The following data cover 7 point defects in crystals that contain silicon. For each, the table gives the gap between filled and empty levels and maximum atomic spin moment, calculated with LDA in VASP.

| crystal | crystal structure | defect | gap between filled and empty levels (eV) | max. spin moment of an atom (μB) |
|---|---|---|---|---|
| Si3H | – | H vacancy, sheet, cell of 31 atoms | 0.112 | 0.21 |
| SiO2 | C222_1 | F interstitial, cell of 37 atoms | 0.159 | 0.30 |
| Na2SiO3 | Cmc2_1 | N-doped, cell of 36 atoms | 0.538 | 0.40 |
| Si2Ge | P3m1 | Ge vacancy (next to 4 Ge), cell of 35 atoms | 0.000 | 0.01 |
| TiSi2O6 | C222 | 25% Sb | 0.000 | 0.20 |
| Mg2SiGeN4 | P2_1 | Mg vacancy (site 1 of 2), cell of 31 atoms | 0.000 | 0.28 |
| SiGe3 | P3m1 | Ge vacancy (site 6 of 9), cell of 47 atoms | 0.000 | 0.00 |

The maximum atomic spin moment ranges from 0.00 μB for the Ge vacancy in SiGe3 to 0.40 μB for N-doped Na2SiO3. Broadly, the maximum atomic spin moment follows the gap between filled and empty levels: a larger gap between filled and empty levels mostly goes with a larger maximum atomic spin moment. Compare the H vacancy in Si3H with the Mg vacancy in Mg2SiGeN4: the gap between filled and empty levels of the H vacancy in Si3H is larger (0.112 eV against 0.000 eV), while its maximum atomic spin moment is smaller (0.21 μB against 0.28 μB). This runs against the tendency. A mean maximum atomic spin moment of 0.10 μB is found for the 3 crystals that contain germanium, against 0.28 μB for all other crystals in the table.